## Computed shear modulus, Debye temperature and formation energy of crystals that contain magnesium

For 12 crystals that contain magnesium, the shear modulus, Debye temperature and formation energy were computed at the PET-OMat-S+D3(BJ) level with UPET. The values are given in the table. The mean atomic mass in the table was obtained directly from the formula and not from the calculations.

| crystal | structure | mean atomic mass (u) | shear modulus (GPa) | elastic Debye temperature (K) | formation energy (eV/atom) |
|---|---|---|---|---|---|
| CaMg2Se3 | P-3m1 | 54.3 | 43.00 | 380 | -1.5463 |
| MgZn3Be2Se6 | P31m | 59.4 | 29.72 | 303 | -0.7686 |
| MgZn2SeS2 | P3m1 | 49.7 | 23.88 | 300 | -0.9941 |
| MgZn2Al3Sb3Te3 | Cm | 82.0 | 23.29 | 241 | -0.2707 |
| Mg3Zn3TeSe5 | P31m | 66.0 | 18.44 | 235 | -0.8775 |
| Mg3Zn3Te2Se4 | Cm | 70.0 | 17.53 | 224 | -0.8022 |
| Na2MgSe2 | Ibam | 45.6 | 10.88 | 215 | -1.1606 |
| Mg3Zn3Te5S | P3m1 | 78.3 | 16.13 | 206 | -0.6811 |
| Mg3Zn3Te5Se | P31m | 82.2 | 15.14 | 196 | -0.6125 |
| MgZn2Cd3Hg2Te8 | C2 | 119.6 | 14.32 | 161 | -0.3450 |
| MgMnTe2 | Pmn2_1 | 83.6 | 9.91 | 160 | -0.4320 |
| Mg2Cd2HgTe5 | C2 | 111.2 | 10.65 | 145 | -0.4765 |

The extremes of the shear modulus were 43.00 GPa for CaMg2Se3 and 9.91 GPa for MgMnTe2. The Debye temperature tended to rise with the shear modulus.

One deviation concerned Mg3Zn3Te5Se and Na2MgSe2. Although Mg3Zn3Te5Se had the higher shear modulus, with 15.14 GPa against 10.88 GPa, its Debye temperature (196 K) was lower than that of Na2MgSe2 (215 K). The 8 crystals that contain tellurium had a mean shear modulus of 15.68 GPa, compared with 26.87 GPa for the others.